This table holds calculated density and basal-plane product of resistivity and mean free path for 10 crystals that contain zirconium. The method was PBEsol, run in VASP.

```
crystal           density (g/cm³)  basal-plane product of resistivity and mean free path (×10⁻¹⁶ Ω m²)
Zr2HfC3 (P-3m1)              8.75                                                               31.136
Zr2BC (P-3m1)                6.33                                                               15.869
ZrVC2 (R-3m)                 6.48                                                               13.183
Zr2PC (P-3m1)                6.12                                                               12.448
ZrHfCN (P4/mmm)             10.21                                                               11.689
ZrAl2Ru3 (P-3m1)             8.58                                                               11.030
ZrNb2C3 (P-3m1)              7.52                                                               10.840
ZrAs (wurtzite)              5.31                                                               10.348
Zr2Zn (I4/mmm)               6.96                                                                8.728
ZrHfN2 (R-3m)               10.68                                                                7.103
```

Sorting by the basal-plane product of resistivity and mean free path does not sort the density in any clear way. The crystals that contain carbon number 6. They have a mean basal-plane product of resistivity and mean free path of 15.861 ×10⁻¹⁶ Ω m². For the rest it is 9.302 ×10⁻¹⁶ Ω m².